### Computed values: defect formation energy and outward shift of the neighbours of point defects in crystals that contain platinum

Below are the defect formation energy and outward shift of the neighbours of 8 point defects in crystals that contain platinum. We calculated them with r2SCAN, using the unnamed plane-wave code.

```
crystal     crystal structure                                                defect  defect formation energy (eV)  mean outward shift of neighbours (Å)
La8Pt5Ir                  I-4    Pt-on-La antisite (next to 3 Pt), cell of 28 atoms                           0.9                                 -0.73
PtSn4                    Ccce                          Pt vacancy, cell of 29 atoms                           1.4                                 -0.09
Pt3Sn4                   R-3m  Pt vacancy (next to 1 Pt and 7 Sn), cell of 27 atoms                           0.7                                 -0.07
PdPtGe                     Pm     Pt-on-Pd antisite (site 3 of 3), cell of 27 atoms                           0.2                                 -0.01
Al4CuPt3                   R3  Al vacancy (next to 2 Cu and 5 Pt), cell of 31 atoms                           1.6                                 -0.01
YPt2Si2                P4/nmm                    Pt-on-Y antisite, cell of 30 atoms                           4.1                                  0.00
TiPtSi                   Pnma                   Pt-on-Ti antisite, cell of 24 atoms                           2.0                                  0.01
Nb2FePtSn2              I-42d                   Nb-on-Fe antisite, cell of 24 atoms                           3.2                                  0.11
```

On the whole, a crystal with a larger outward shift of the neighbours also has a higher defect formation energy. This is a tendency, not a law. The Pt-on-Pd antisite in PdPtGe and the Pt vacancy in PtSn4 break the pattern. With -0.01 Å against -0.09 Å, the Pt-on-Pd antisite in PdPtGe has the larger outward shift of the neighbours. Its defect formation energy of 0.2 eV is lower than the 1.4 eV of the Pt vacancy in PtSn4. The Pt-on-Y antisite in YPt2Si2 has the highest defect formation energy in the table, at 4.1 eV. The Pt-on-Pd antisite in PdPtGe has the lowest defect formation energy, at 0.2 eV. We treat neutral defects only. Their energies refer to exchange of atoms with the pure elements.